This table holds calculated values for 13 crystals that contain tin. It gives their volume per atom and density. PET-OMAD-S+D3(BJ) in UPET was used. The column for mean atomic mass follows directly from each formula.

```
crystal,structure,volume per atom (Å³),density (g/cm³),mean atomic mass (u)
SnPbSb2,R3m,37.76,6.3,142.36
Cs2SnPbI6,Pmc2_1,39.70,5.7,135.31
SnBiSbS4,I-4m2,23.76,5.8,82.53
CdSnO3,R-3,12.76,7.3,55.82
SrSnO3,cubic perovskite,13.12,6.4,50.87
SnO2,Fddd,22.40,3.7,50.24
SnO2,P4_2/mnm,12.01,6.9,50.24
GeSn3O8,R-3,10.34,7.4,46.40
Mg2Sn3O8,C2/m,12.24,5.6,40.98
Ge3SnO8,C2/m,9.94,6.5,38.72
TiSnF8,Cmmm,12.60,4.2,31.86
Mg2SiSnN4,Pm,12.06,4.3,31.43
Li8SnPbO8,Amm2,10.25,4.6,28.30
```

Crystals with a larger volume per atom mostly have a higher mean atomic mass. One exception is TiSnF8. It has a larger volume per atom than SnO2 (P4_2/mnm) (12.60 Å³ against 12.01 Å³), but a lower mean atomic mass (31.86 u against 50.24 u). Among the crystals, 3 contain lead. On average, their volume per atom is 29.24 Å³. The remaining crystals average 14.12 Å³.